For 9 crystals that contain nitrogen we tabulate the band gaps. These are computed results, obtained with LDA using SIESTA. The crystal structures had been relaxed beforehand with a different method, PBE. The mean atomic mass is simply read off from the formula of each crystal, not obtained from the calculations.

```
crystal,structure,mean atomic mass (u),band gap (eV)
LiZnN,half-Heusler,28.8,0.6
HgSiN2,P3m1,64.2,0.0
Ga2In3N5,R-3m,55.4,0.0
YAlIn2N4,Cm,50.2,0.7
YAl5N6,C2/m,25.7,1.9
HfMoN2,P4/nmm,75.6,0.0
ScAl3N4,Cm,22.7,3.7
Ti2N2O,Cc,27.9,1.4
Al3Ga2N5,R-3m,29.0,1.8
```

The 4 crystals that contain aluminium have a mean band gap of 2.0 eV, the others a mean of 0.4 eV. There is a tendency, rather than a strict rule, for a higher mean atomic mass to accompany a smaller band gap. Compare YAlIn2N4 with LiZnN. The mean atomic mass is 50.2 u for YAlIn2N4 and 28.8 u for LiZnN, so YAlIn2N4 has the higher mean atomic mass, but its band gap is larger: 0.7 eV against 0.6 eV.